For each of 10 oxygen interstitials, the defect formation energy and gap between filled and empty levels were calculated with PBE using VASP and are given in the table below.

| crystal | crystal structure | defect | defect formation energy (eV) | gap between filled and empty levels (eV) |
|---|---|---|---|---|
| MgZnAl4O8 | F-43m | O interstitial, cell of 29 atoms | 2.57 | 3.8 |
| NiSb2O4 | P4_2/mbc | O interstitial, cell of 29 atoms | -0.24 | 0.7 |
| ZnCr2O4 | I4_1/amd | O interstitial, cell of 29 atoms | 2.28 | 1.3 |
| SiGe3O8 | Cmmm | O interstitial, cell of 25 atoms | 3.71 | 1.8 |
| Si5Ge3 | R3m | O interstitial, cell of 33 atoms | -1.84 | 0.6 |
| Sc4InN5 | C2/m | O interstitial, cell of 31 atoms | 0.79 | 1.1 |
| Si3GeO8 | Cmmm | O interstitial, cell of 25 atoms | 4.47 | 3.5 |
| KCl | rock salt | O interstitial, cell of 33 atoms | 1.22 | 3.3 |
| Si11Ge | Pmm2 | O interstitial, cell of 25 atoms | -2.65 | 0.6 |
| V2Cr2O7 | C2/m | O interstitial, cell of 34 atoms | -0.44 | 0.0 |

The gap between filled and empty levels and the defect formation energy tend to rise together. Where the gap between filled and empty levels is larger, the defect formation energy is mostly higher. The tendency does not hold for the O interstitial in Si11Ge and the O interstitial in V2Cr2O7. Although the O interstitial in Si11Ge has the larger gap between filled and empty levels, 0.6 eV against 0.0 eV, its defect formation energy of -2.65 eV is lower than the -0.44 eV of the O interstitial in V2Cr2O7. The gap between filled and empty levels ranges from 0.0 eV for the O interstitial in V2Cr2O7 to 3.8 eV for the O interstitial in MgZnAl4O8.

The energies given are for neutral defects. Atoms added or removed are exchanged with the pure elements.